The rows hold 8 crystals that contain bismuth. Their band gaps are calculated values, obtained with r2SCAN+rVV10 in VASP. All crystal structures had been relaxed with r2SCAN+D3(BJ) before these calculations. Unlike the other values, mean atomic mass is taken directly from the formula.

\begin{tabular}{lrr}
\hline
crystal & band gap (eV) & mean atomic mass (u) \\
\hline
Na2La2BiCl5 (I4/mmm) & 0.24 & 71.0 \\
Bi2Se2O (P4/nmm) & 0.96 & 118.4 \\
BiTeF (P6\_3mc) & 1.27 & 118.5 \\
BiCl (C2/m) & 0.70 & 122.2 \\
BiTeBr (P6\_3mc) & 1.41 & 138.8 \\
Bi2Te2S (R-3m) & 0.55 & 141.0 \\
BiBr (C2/m) & 0.83 & 144.4 \\
GeSnBi4Te8 (Cm) & 0.26 & 146.3 \\
\hline
\end{tabular}

In this table the band gap neither rises nor falls with the mean atomic mass in any clear way. The band gap of BiTeBr is the largest here, at 1.41 eV. That of Na2La2BiCl5 is the smallest, at 0.24 eV.